For 10 crystals that contain germanium, the minimum direct gaps were calculated with PBEsol using ABINIT, and the results are gathered in the following table. The geometries were not relaxed anew here, but taken from an earlier relaxation with PBE. It should be kept in mind that the mean atomic mass is determined by the formula and is not an outcome of the calculations.

```
crystal         mean atomic mass (u)  minimum direct gap (eV)
Si4GePbN8 (Pm)                    36                      1.5
GeO2 (rutile)                     35                      1.1
Si3Ge3N8 (P-6)                    30                      2.9
GeO2 (P3_221)                     35                      3.2
SiGe (Cm)                         50                      0.5
SiGeO4 (Cmmm)                     27                      2.7
SiGe2 (P3m1)                      58                      0.3
Ge3SnO8 (C2/m)                    39                      0.8
MgGeO3 (R-3)                      29                      3.7
Si5Ge (P3m1)                      36                      1.1
```

Looking across the table, the minimum direct gap is mostly smaller where the mean atomic mass is higher, even if this does not hold for every pair of crystals. An exception can be seen in GeO2 (P3_221) compared with SiGeO4, since GeO2 (P3_221) has a higher mean atomic mass (35 u as opposed to 27 u) but a larger minimum direct gap (3.2 eV as opposed to 2.7 eV). The largest minimum direct gap in the table is found for MgGeO3, namely 3.7 eV, and the smallest for SiGe2, namely 0.3 eV.